This table gives calculated values of the ionisation energy, electron affinity and band gap for 6 sheets that contain indium, with every calculation done in VASP at the r2SCAN level. All calculations were done on structures that had previously been relaxed with PBE+D3(BJ).

```
crystal                         form  ionisation energy (eV)  electron affinity (eV)  band gap (eV)
InAgI4                  single layer                     5.8                     4.8           1.01
InTe                        2 layers                     5.3                     4.1           1.23
MgIn2Se4                single layer                     5.6                     4.3           1.27
InS           turned 180°, S over In                     6.4                     4.5           1.87
In2Te5                      2 layers                     5.2                     4.1           1.12
InSe      parallel, Se over a hollow                     5.9                     4.5           1.44
```

There is a tendency in the table for a higher ionisation energy to go together with a larger band gap, even if not every crystal fits it. One exception can be seen when comparing InAgI4 with InTe. Although InAgI4 has the higher ionisation energy (5.8 eV against 5.3 eV), its band gap of 1.01 eV is smaller than that of InTe, which is 1.23 eV. The band gap ranges from 1.01 eV for InAgI4, which has the smallest band gap, up to 1.87 eV for InS, which has the largest band gap.